### Maximum shift of a host atom and outward shift of the neighbours of point defects in crystals that contain gallium

This memo reports maximum shift of a host atom and outward shift of the neighbours for 11 point defects in crystals that contain gallium. All values come from PET-OMat-S+D3(BJ) calculations in UPET 0.3.1.

```
crystal     crystal structure                                                                                       defect  max. shift of a host atom (Å)  mean outward shift of neighbours (Å)
Al4GaP5                   R3m                                            Ga-on-Al antisite (site 4 of 4), cell of 30 atoms                           0.00                                 0.004
Ga3InSe2S2               P3m1                                             S-on-Se antisite (site 2 of 2), cell of 32 atoms                           0.04                                -0.037
Ga3As2P                  P3m1  Ga-on-As antisite (site 1 of 2), +0.5% biaxial strain in the (0001) plane, cell of 24 atoms                           0.05                                 0.005
GaAlN2                   P3m1                                            Al-on-Ga antisite (site 2 of 2), cell of 32 atoms                           0.06                                -0.049
Ga2AsP                  P-4m2                                                           P-on-As antisite, cell of 32 atoms                           0.07                                -0.068
MgAlGaO4                 Imma                                                          Al-on-Ga antisite, cell of 28 atoms                           0.07                                -0.066
Al3GaO6                    R3                                            Ga-on-Al antisite (site 2 of 3), cell of 70 atoms                           0.08                                 0.059
GaInCu2O4               P-3m1                                                          Ga-on-Cu antisite, cell of 32 atoms                           0.09                                 0.016
AlGa5As6                   R3                                            Al-on-As antisite (site 4 of 4), cell of 24 atoms                           0.11                                 0.035
AlGaIn2N4                  Pc                                                          In-on-Ga antisite, cell of 32 atoms                           0.16                                 0.153
GaSe                      R3m    Se-on-Ga antisite (site 2 of 2), −1% biaxial strain in the (0001) plane, cell of 28 atoms                           0.36                                 0.228
```

The maximum shift of a host atom and the outward shift of the neighbours mostly increase together across the table. The P-on-As antisite in Ga2AsP and the Ga-on-Al antisite in Al4GaP5 go the other way. The P-on-As antisite in Ga2AsP has the larger maximum shift of a host atom, 0.07 Å against 0.00 Å, and still its outward shift of the neighbours is smaller, -0.068 Å against 0.004 Å. The Se-on-Ga antisite in GaSe has the largest maximum shift of a host atom in the table, at 0.36 Å, and the Ga-on-Al antisite in Al4GaP5 the smallest, at 0.00 Å.